**Mean nearest-neighbour distance and shear modulus of crystals that contain titanium**

Listed here are 14 crystals that contain titanium with their mean nearest-neighbour distance and shear modulus. The values come from calculations with PET-OMAD-S, run in UPET. Calculations of this kind do not show whether all of these crystals can be made, and some exist only on paper.

| crystal | structure | mean nearest-neighbour distance (Å) | shear modulus (GPa) |
|---|---|---|---|
| TiMo3C4 | C2/m | 2.1378 | 152.03 |
| TiAl3 | Cu3Au type | 2.7923 | 58.82 |
| TiGaN2 | P4/mmm | 2.0928 | 157.29 |
| Ti2MoCN2 | P3m1 | 2.0967 | 141.11 |
| Ti2AlCu | Pmmm | 2.6137 | 39.55 |
| TiPtSiGe | Pm | 2.5256 | 50.41 |
| Zr2HfTi3N6 | C2/m | 2.1825 | 149.73 |
| LiTiAg2 | Heusler | 2.7388 | 27.69 |
| TiTaNbCN2 | P1 | 2.0802 | 133.42 |
| TiTaAl5Mo | P4/mmm | 2.7284 | 66.43 |
| TiGa2Ag | P4/mmm | 2.7758 | 42.28 |
| HfTiNi2Sn2 | P-4m2 | 2.5742 | 69.27 |
| TiTaNb2 | Heusler | 2.8185 | 19.11 |
| Ti3Si5C8 | P-4 | 1.9213 | 79.66 |

The shear modulus and the mean nearest-neighbour distance mostly move in opposite directions in this table. Compared with Ti3Si5C8, TiMo3C4 has a higher shear modulus, 152.03 GPa against 79.66 GPa. Even so, its mean nearest-neighbour distance of 2.1378 Å is larger than that of Ti3Si5C8, 1.9213 Å. A mean shear modulus of 145.39 GPa holds for the 4 crystals that contain nitrogen. For the remaining crystals it is 60.52 GPa.